# Computed mean nearest-neighbour distance, shear modulus, formation energy and elastic constant C44 for a set of crystals that contain gallium

Calculations with PET-OMat-S in UPET 0.3.1 give the mean nearest-neighbour distance, shear modulus, formation energy and elastic constant C44 of the 14 crystals that contain gallium listed below.

| crystal | structure | mean nearest-neighbour distance (Å) | shear modulus (GPa) | formation energy (eV/atom) | C44 (GPa) |
|---|---|---|---|---|---|
| Y4GaN5 | R3m | 2.1863 | 31.60 | -1.2422 | 22 |
| V2GaC | R3m | 2.1925 | 117.96 | -0.5218 | 133 |
| Sc3GaN4 | R-3m | 2.2231 | 99.76 | -1.4715 | 81 |
| GaAlP2 | P3m1 | 2.3825 | 47.18 | -0.5197 | 40 |
| AlGa2P3 | P3m1 | 2.3826 | 48.86 | -0.4914 | 44 |
| Ga2InSbP2 | I-4m2 | 2.5031 | 33.33 | -0.2188 | 43 |
| LiGa2Ru | Heusler | 2.6279 | 39.11 | -0.3352 | 80 |
| LaYGa4Rh6 | P6/mmm | 2.6335 | 72.67 | -0.7818 | 70 |
| Sc3Al3Ga2Ru | P-62m | 2.6765 | 56.26 | -0.6490 | 80 |
| AlGa5Sb6 | P31m | 2.6897 | 27.59 | -0.1379 | 24 |
| Al2Ga3Bi2Sb3 | R3m | 2.7149 | 25.19 | -0.0421 | 23 |
| HfZn2Ga | P4/mmm | 2.8279 | 55.38 | -0.3367 | 65 |
| GaTlTe2 | I4/mcm | 2.8828 | 10.93 | -0.3810 | 10 |
| TbGaAg2 | Heusler | 2.9640 | 12.42 | -0.3240 | 24 |

In general, the shear modulus is higher where the elastic constant C44 is higher, though not in every case. LiGa2Ru and HfZn2Ga go against the tendency. With 80 GPa against 65 GPa, the elastic constant C44 of LiGa2Ru is higher, while its shear modulus, 39.11 GPa, is lower than that of HfZn2Ga, 55.38 GPa. Some of the crystals listed exist only on paper. The calculations do not tell which of them can be made.